The table that follows gathers 12 crystals of space group P4_2/mnm together with their density and volume per atom. The values are not measured but calculated, with PBE as implemented in VASP 6.6.1. I have included the mean atomic mass for reference. It is taken from the formula, not computed.

\begin{tabular}{lrrr}
\hline
crystal & density (g/cm³) & mean atomic mass (u) & volume per atom (Å³) \\
\hline
IrO2 & 11.13 & 74.74 & 11.15 \\
Ho2O & 9.80 & 115.29 & 19.54 \\
Be2Tl & 6.72 & 74.13 & 18.31 \\
GaN & 5.65 & 41.87 & 12.31 \\
Ho2Sb2N & 5.46 & 117.48 & 35.71 \\
CrO2 & 4.83 & 28.00 & 9.63 \\
InP & 4.34 & 72.90 & 27.86 \\
ZrS2 & 3.67 & 51.78 & 23.45 \\
AlN & 3.08 & 20.49 & 11.06 \\
SiGeO4 & 2.31 & 27.45 & 19.75 \\
GaSi2S2 & 2.05 & 38.00 & 30.73 \\
LiCl & 1.62 & 21.20 & 21.70 \\
\hline
\end{tabular}

Of the crystals in the table, IrO2 has the highest density, 11.13 g/cm³, and LiCl the lowest, 1.62 g/cm³. There is a tendency, though not a strict one, for the density to increase with the mean atomic mass. I note an exception in Ho2Sb2N and IrO2. Although Ho2Sb2N has a higher mean atomic mass (117.48 u) than IrO2 (74.74 u), its density of 5.46 g/cm³ is lower than the 11.13 g/cm³ found for IrO2. Although its atoms are heavier, Ho2Sb2N is the less dense of the two because they take up more room, with a volume per atom of 35.71 Å³ against 11.15 Å³ for IrO2. I find another exception in InP and GaN. With a mean atomic mass of 72.90 u, InP exceeds GaN (41.87 u), but the density of InP, 4.34 g/cm³, is lower than the 5.65 g/cm³ found for GaN. The lower density of InP compared with GaN comes entirely from the space its atoms occupy. Its volume per atom is 27.86 Å³, whereas that of GaN is 12.31 Å³, and this outweighs the heavier atoms of InP. Averaged over the 4 crystals that contain oxygen, the density is 7.02 g/cm³. For the remaining crystals the mean is 4.07 g/cm³.